The table lists the mean nearest-neighbour distance, Fermi velocity and density of states near the Fermi level of 7 crystals that contain vanadium, which I calculated with MS-PBEl in VASP 6.6.1. The mean atomic mass is taken from the formula and is not an output of the calculations.

| crystal | structure | mean nearest-neighbour distance (Å) | mean atomic mass (u) | mean Fermi velocity (×10⁵ m/s) | DOS within 0.2 eV of the Fermi level (states/eV per atom) |
|---|---|---|---|---|---|
| VW | Cmmm | 2.63 | 117 | 4.99 | 0.9 |
| V2Sn | I4/mmm | 2.64 | 74 | 3.26 | 0.7 |
| V2In | I4/mmm | 2.64 | 72 | 3.60 | 0.7 |
| V2Ga | I4/mmm | 2.58 | 57 | 2.67 | 0.9 |
| V2GaC | R-3m | 2.19 | 46 | 3.10 | 0.6 |
| NbVN2 | P3m1 | 1.91 | 43 | 2.87 | 0.4 |
| V2Al | I4/mmm | 2.58 | 43 | 2.84 | 0.9 |

Most crystals with a higher mean atomic mass also have a higher Fermi velocity. An exception to this tendency: V2Ga has a mean atomic mass of 57 u, above the 43 u of NbVN2, but its Fermi velocity (2.67 ×10⁵ m/s) is lower than that of NbVN2 (2.87 ×10⁵ m/s). The Fermi velocity ranges from 2.67 ×10⁵ m/s for V2Ga to 4.99 ×10⁵ m/s for VW.